### Calculated volume per atom and formation energy for crystals that contain yttrium

For 6 crystals that contain yttrium, we calculated the volume per atom and formation energy with MACE-MPA-0+D3(BJ) in MACE, and the results are collected below. Unlike the other columns, the mean atomic mass comes straight from the formula rather than from the calculations.

| crystal | structure | volume per atom (Å³) | mean atomic mass (u) | formation energy (eV/atom) |
|---|---|---|---|---|
| Y2CdSe4 | spinel | 28.68 | 87 | -1.540 |
| YSc9Ga2N12 | C2/m | 11.21 | 33 | -1.729 |
| Y6Sc4GaInN12 | C2/m | 13.02 | 44 | -1.554 |
| YAlO3 | R-3c | 10.17 | 33 | -3.549 |
| YAlO3 | Pnma | 10.26 | 33 | -3.576 |
| YAl2BiO6 | I-42m | 10.55 | 45 | -2.920 |

Of all the entries, Y2CdSe4 comes out with the largest volume per atom (28.68 Å³) and YAlO3 (R-3c) with the smallest volume per atom (10.17 Å³). On the whole, crystals with a higher formation energy also have a larger volume per atom, though the trend is not strict. Comparing YAlO3 (R-3c) and YAlO3 (Pnma) shows an exception. The formation energy is higher for YAlO3 (R-3c) (-3.549 eV/atom) than for YAlO3 (Pnma) (-3.576 eV/atom). The volume per atom, however, is smaller for YAlO3 (R-3c) (10.17 Å³) than for YAlO3 (Pnma) (10.26 Å³). The mean volume per atom is 10.33 Å³ for the 3 crystals that contain oxygen and 17.64 Å³ for all the others.

Whether all of these crystals can be made is not something these calculations show. Some of them have only ever been modelled.